For this exercise we calculated the minimum direct gaps of 9 crystals that contain oxygen with PBEsol+U, using SIESTA, and collected the results in the table. Keep in mind that the geometries come from an LDA relaxation carried out beforehand. The mean atomic mass in the table is not a result of the calculations. It follows from the formula alone.

```
crystal             mean atomic mass (u)  minimum direct gap (eV)
TiO2 (C2/m)                           27                      3.4
Li2TaVO6 (R3)                         34                      2.6
Li2TaNbO6 (R3)                        38                      3.5
Li2TaSbO6 (R3)                        41                      3.5
SrTiSeO2 (Pmm2)                       49                      1.6
TaNbO5 (Pm)                           51                      2.4
TaSbO5 (Pm)                           55                      1.9
NbInPb2O6 (P4/mmm)                    72                      1.6
InPb2SbO6 (P4/mmm)                    75                      1.5
```

If we take only the 3 crystals that contain lithium, we find a mean minimum direct gap of 3.2 eV, compared with 2.1 eV for all others. In most cases, the crystal with the higher mean atomic mass has the smaller minimum direct gap. A counterexample is found in Li2TaSbO6 and Li2TaVO6: 41 u against 34 u in mean atomic mass, so Li2TaSbO6 has the higher mean atomic mass, but 3.5 eV against 2.6 eV in minimum direct gap, so its minimum direct gap is larger.